We report calculated mean nearest-neighbour distance and band gap for 12 crystals that contain silicon. Calculations used PBEsol+D3 in SIESTA.

| crystal | mean nearest-neighbour distance (Å) | band gap (eV) |
|---|---|---|
| SiS2 (Ibam) | 2.16 | 2.3 |
| CaSiO3 (cubic perovskite) | 1.93 | 3.8 |
| SiO2 (P6_222) | 1.62 | 5.8 |
| Si2SnN4 (P2_1/m) | 1.78 | 2.2 |
| SiSnC2 (R3m) | 1.96 | 0.8 |
| CdCu2SiSe2S2 (Fmm2) | 2.27 | 0.9 |
| SiC (P6_3mc) | 1.89 | 2.1 |
| SiGe3O8 (C2/m) | 1.83 | 1.8 |
| SiO2 (I4_1/amd) | 1.76 | 6.0 |
| Ca6SiSnO2 (P4/mmm) | 2.54 | 0.0 |
| K2Ag2SiGeO6 (C2) | 1.95 | 1.2 |
| SiBPN4 (R3) | 1.50 | 4.0 |

A larger mean nearest-neighbour distance is mostly accompanied by a smaller band gap. For SiS2 and SiGe3O8 the trend does not hold: SiS2 has the larger mean nearest-neighbour distance (2.16 Å, 1.83 Å for SiGe3O8), and its band gap of 2.3 eV is larger than the 1.8 eV of SiGe3O8. A second exception is CaSiO3 against Si2SnN4: the mean nearest-neighbour distance of CaSiO3 is larger (1.93 Å against 1.78 Å), yet its band gap is larger (3.8 eV against 2.2 eV). Calculations with PBEsol+D3 tend to give band gaps smaller than experiment.